# Table of density of states near the Fermi level and substitution energy for point defects in crystals that contain oxygen

For 11 point defects in crystals that contain oxygen, the density of states near the Fermi level and substitution energy were calculated with PBEsol using VASP and are given below.

| crystal | crystal structure | defect | DOS within 0.4 eV of the Fermi level (states/eV per atom) | substitution energy (eV) |
|---|---|---|---|---|
| AlFe2O4 | spinel | Ge-doped, cell of 28 atoms | 0.4 | 3.206 |
| RhIr3O8 | Cmmm | Cl-doped, cell of 24 atoms | 0.5 | 2.894 |
| InSnO4 | I-4m2 | Ga-doped, cell of 30 atoms | 1.1 | 1.877 |
| InCu3O2 | R-3m | Cl-doped, cell of 24 atoms | 0.2 | 1.177 |
| LiOsO3 | R-3c | Na-doped, cell of 40 atoms | 0.5 | 0.847 |
| La2MgCoO6 | R-3 | Ir-doped, cell of 40 atoms | 0.4 | 0.687 |
| Ba2Nb5O9 | P4/mmm | La-doped, cell of 32 atoms | 0.3 | 0.463 |
| CuO | wurtzite | Cl-doped, cell of 36 atoms | 1.0 | 0.252 |
| CsO2 | I4/mmm | K-doped, cell of 24 atoms | 1.4 | 0.172 |
| BaLaCuBO5 | P4bm | In-doped, cell of 36 atoms | 0.0 | -1.036 |
| RuO2 | P4_2/mnm | Ga-doped, cell of 24 atoms | 0.6 | -1.406 |

A plot of the density of states near the Fermi level against the substitution energy would show no clear trend for this set. The substitution energy ranges from -1.406 eV for Ga-doped RuO2 to 3.206 eV for Ge-doped AlFe2O4.

Defect energies are for neutral defects, with atoms exchanged against the pure elements.